Table of crystals of space group I-4m2 with computed density and volume per atom

For 10 crystals of space group I-4m2, we calculated density and volume per atom with MACE-MPA-0 as implemented in MACE, and the results are collected below. The mean atomic mass in the table is not a calculated result: it follows directly from the chemical formula.

```
crystal     mean atomic mass (u)  density (g/cm³)  volume per atom (Å³)
B8Sb4As3P                   51.8            5.466                  15.7
HfTiGe2O8                   41.6            6.095                  11.3
RuMoN                       70.3            9.981                  11.7
ZrHfSe4                     97.6            5.897                  27.5
Ga5Sb4As                    91.1            5.292                  28.6
YCoCuP2                     54.7            6.282                  14.5
Cd4HgS5                     81.1            5.082                  26.5
Ge4SnC5                     46.9            5.999                  13.0
ErVO4                       47.0            5.696                  13.7
Sc2GeTe2S2                  68.8            4.550                  25.1
```

The volume per atom runs from 11.3 Å³ for HfTiGe2O8 up to 28.6 Å³ for Ga5Sb4As. There is a clear tendency in the table for a larger volume per atom to come with a higher mean atomic mass. The tendency does not hold for B8Sb4As3P compared with RuMoN. Although the volume per atom of B8Sb4As3P is larger, at 15.7 Å³ against 11.7 Å³, its mean atomic mass of 51.8 u is lower than the 70.3 u of RuMoN.